The table collects calculated effective electron mass and minimum direct gap for 7 crystals that contain titanium. The method was PW91, and the program GPAW. The crystal structures had been relaxed beforehand with another method, PBE. The mean atomic mass needs no calculation of this kind, since it follows from the formula alone.

\begin{tabular}{lrrr}
\hline
crystal & electron mass (mₑ) & mean atomic mass (u) & minimum direct gap (eV) \\
\hline
ZrTiSn2O6 (R3m) & 1.432 & 47.25 & 2.30 \\
TiSiO4 (C2) & 2.249 & 23.32 & 3.55 \\
HfTiS4 (Pc) & 0.871 & 59.10 & 0.61 \\
SrTiO3 (I4/mcm) & 0.620 & 36.70 & 1.91 \\
ZrTiSn2O6 (P4mm) & 0.351 & 47.25 & 2.41 \\
TiSiO4 (F-43m) & 3.770 & 23.32 & 4.09 \\
TiPt2SnS8 (C2/m) & 0.398 & 67.77 & 0.68 \\
\hline
\end{tabular}

There is a tendency for effective electron mass and mean atomic mass to run in opposite directions: a larger effective electron mass generally comes with a lower mean atomic mass. An exception is ZrTiSn2O6 (R3m): its effective electron mass is larger than that of SrTiO3 (1.432 mₑ against 0.620 mₑ), yet its mean atomic mass is higher (47.25 u against 36.70 u). Among the crystals listed, 3 contain tin. Their effective electron mass averages 0.727 mₑ, compared with 1.877 mₑ for the others.